**Crystals that contain beryllium: formation energy and band gap**

The rows hold 13 crystals that contain beryllium. Their formation energy and band gap are calculated values, obtained with PBEsol in ABINIT. The mean atomic mass is not a calculated result. It follows from the formula.

```
crystal               mean atomic mass (u)  formation energy (eV/atom)  band gap (eV)
BeCuSn2As4 (I-4)                      76.2                      -0.054           0.00
Be2PbP2 (P-3m1)                       57.4                      -0.133           0.00
HfBeSi (P6_3/mmc)                     71.9                      -0.700           0.00
Be2Ge (antifluorite)                  30.2                       0.214           0.00
BeHgSn2As4 (I-4)                      93.3                      -0.060           0.00
Be2HgP2 (P-3m1)                       56.1                      -0.017           0.00
BeSn2PbAs4 (I-4)                      94.2                       0.063           0.00
ZnBeSn2As4 (I-4)                      76.4                      -0.151           0.37
MgBe2P2 (P-3m1)                       20.9                      -0.497           0.57
Zn6Be2TeSeS6 (Pm)                     50.6                      -0.714           0.92
ZnBe3SO3 (Pm)                         21.6                      -1.912           1.42
Be6Te5S (Cm)                          60.3                      -0.440           1.69
LiBeN (P2_1/c)                        10.0                      -0.954           2.61
```

The formation energy ranges from -1.912 eV/atom for ZnBe3SO3 to 0.214 eV/atom for Be2Ge. Crystals with a larger band gap tend to have a lower formation energy. Compare ZnBeSn2As4 with HfBeSi. The band gap is 0.37 eV for ZnBeSn2As4 and 0.00 eV for HfBeSi. The formation energy is -0.151 eV/atom and -0.700 eV/atom. So ZnBeSn2As4 has the larger band gap and yet the higher formation energy. Averaged over the 3 crystals that contain sulfur, the formation energy is -1.022 eV/atom. Over all other crystals it is -0.229 eV/atom.